For 13 films that contain germanium, the mean nearest-neighbour distance and surface energy given below were obtained from SevenNet-l3i5 calculations performed in SevenNet 0.13.0.

```
crystal         crystal structure    film  mean nearest-neighbour distance (Å)  surface energy (J/m²)
MoGe2(001)                   Pnma   8.5 Å                                 2.58                    1.9
Co2SiGe(001)                 P2_1  13.5 Å                                 2.30                    1.6
GeO2(0001)                 P3_221   5.7 Å                                 1.71                    1.6
Ru2SiGe(100)                 P2_1  14.4 Å                                 2.44                    1.5
WSiGe(0001)                P3_212   6.7 Å                                 2.52                    1.3
NiGe(100)                    Pnma   5.3 Å                                 2.35                    1.1
In2Ge2O7(110)                C2/m   5.3 Å                                 1.84                    0.8
Si2GeC(11-20)                 R3m   5.2 Å                                 2.01                    0.8
SrNi2Ge2(100)              I4/mmm   6.2 Å                                 2.50                    0.8
YGe(010)                     Cmcm  16.1 Å                                 2.83                    0.7
NiPtGe2(010)               P2_1/m   3.6 Å                                 2.40                    0.7
SiGe2C(11-20)                 R3m   5.3 Å                                 2.02                    0.6
BeGeAs2(11-20)                R3m   5.7 Å                                 2.27                    0.6
```

Co2SiGe(001) and BeGeAs2(11-20) have nearly the same mean nearest-neighbour distance (2.30 Å and 2.27 Å), but their surface energy differs clearly: 1.6 J/m² against 0.6 J/m². The surface energy shows no systematic dependence on the mean nearest-neighbour distance among these crystals.